## Crystals that contain hydrogen: minimum optical phonon frequency and shear modulus

Here we collect 8 crystals that contain hydrogen. For each one the table gives the minimum optical phonon frequency and shear modulus, calculated with PBEsol using VASP.

| crystal | structure | min. optical phonon at Γ (cm⁻¹) | shear modulus (GPa) |
|---|---|---|---|
| LaH3 | Fm-3m | 352.84 | 30.4 |
| BaSrH4 | P4/mmm | 92.46 | 21.1 |
| PbHCl | P4/nmm | 29.37 | 22.2 |
| MgGaHC | P4/mmm | 138.64 | 68.2 |
| BaAsH | R3m | 101.45 | 17.7 |
| CaScSiH | P-6m2 | 114.94 | 26.4 |
| RbTlH2 | P4/mmm | -172.50 | 11.8 |
| Cs2LiAlH6 | Fm-3m | 88.85 | 9.7 |

Among these crystals, LaH3 has the highest minimum optical phonon frequency (352.84 cm⁻¹) and RbTlH2 the lowest (-172.50 cm⁻¹). Crystals with a higher minimum optical phonon frequency tend to have a higher shear modulus as well, though not in every case. The tendency does not hold for BaAsH and PbHCl. The minimum optical phonon frequency of BaAsH is 101.45 cm⁻¹ and that of PbHCl is 29.37 cm⁻¹, but the shear modulus of BaAsH (17.7 GPa) is lower than that of PbHCl (22.2 GPa). In the table below, a negative phonon frequency stands for an imaginary one. An imaginary frequency means the structure is not stable in this form.